The table below lists the work function, mean nearest-neighbour distance and surface energy of 11 films that contain silicon, all calculated with PBEsol in the unnamed code.

```
crystal	crystal structure	film	work function (eV)	mean nearest-neighbour distance (Å)	surface energy (J/m²)
SiC(11-20)	R-3m	4.6 Å	4.4	1.64	2.5
PdSi(001)	Pnma	15.2 Å	4.7	2.42	1.8
NiSi2(100)	I4/mcm	8.2 Å	4.9	2.32	1.5
Y2Al3SiSn(010)	Cm	8.2 Å	4.0	2.72	1.2
NiPdSi(010)	Amm2	11.2 Å	5.0	2.32	1.8
BaSi(100)	Cmcm	9.9 Å	2.7	2.84	0.8
NbW2SiGe5(010)	Cm	7.0 Å	4.4	2.59	2.0
ZrTiSi4(110)	F222	6.4 Å	4.0	2.50	2.2
LaFeSi(100)	P4/nmm	6.1 Å	2.7	2.45	1.5
Mg2Si(311)	antifluorite	11.4 Å	3.7	2.61	1.2
TiReSi(10-10)	P-62m	13.7 Å	4.6	2.48	3.0
```

The mean nearest-neighbour distance spans from 1.64 Å for SiC(11-20) up to 2.84 Å for BaSi(100). On the whole, crystals with a larger mean nearest-neighbour distance have a smaller work function, though there are exceptions. One exception is Y2Al3SiSn(010) compared with LaFeSi(100). Although the mean nearest-neighbour distance of Y2Al3SiSn(010) is larger, at 2.72 Å against 2.45 Å, its work function of 4.0 eV is larger than the 2.7 eV of LaFeSi(100). A second exception concerns PdSi(001) and SiC(11-20). PdSi(001) has the larger mean nearest-neighbour distance, 2.42 Å against 1.64 Å, yet its work function is larger than that of SiC(11-20), 4.7 eV against 4.4 eV. By mean nearest-neighbour distance alone, LaFeSi(100) (2.45 Å) and TiReSi(10-10) (2.48 Å) are hard to tell apart. Their work functions, 2.7 eV and 4.6 eV, are clearly different.